Each row of the table is one of 6 crystals that contain barium. The columns give the longitudinal speed of sound, mean nearest-neighbour distance and Debye temperature. All entries were obtained with HSE06 in the unnamed code.

```
crystal           structure  longitudinal speed of sound (km/s)  mean nearest-neighbour distance (Å)  elastic Debye temperature (K)
BaSiO3     cubic perovskite                                7.77                                2.044                          690.7
BaGeO3     cubic perovskite                                6.91                                2.113                          600.9
BaTiO3     cubic perovskite                                7.52                                2.153                          630.5
Ba2TiSnO6             Fm-3m                                6.88                                2.162                          561.5
BaSnO3     cubic perovskite                                6.41                                2.231                          515.5
BaS               rock salt                                4.29                                3.204                          254.1
```

Where the mean nearest-neighbour distance is larger, the Debye temperature is mostly lower. Compare BaTiO3 with BaGeO3. BaTiO3 has the larger mean nearest-neighbour distance of the two, 2.153 Å against 2.113 Å. Its Debye temperature is still higher, 630.5 K against 600.9 K. This pair is an exception. The mean nearest-neighbour distance increases at every step of the series BaSiO3 2.044 Å, BaGeO3 2.113 Å, BaSnO3 2.231 Å. Only one element is replaced, each time by the next one down its group. Sorted by mean nearest-neighbour distance, the table starts with BaSiO3 at 2.044 Å. It ends with BaS at 3.204 Å.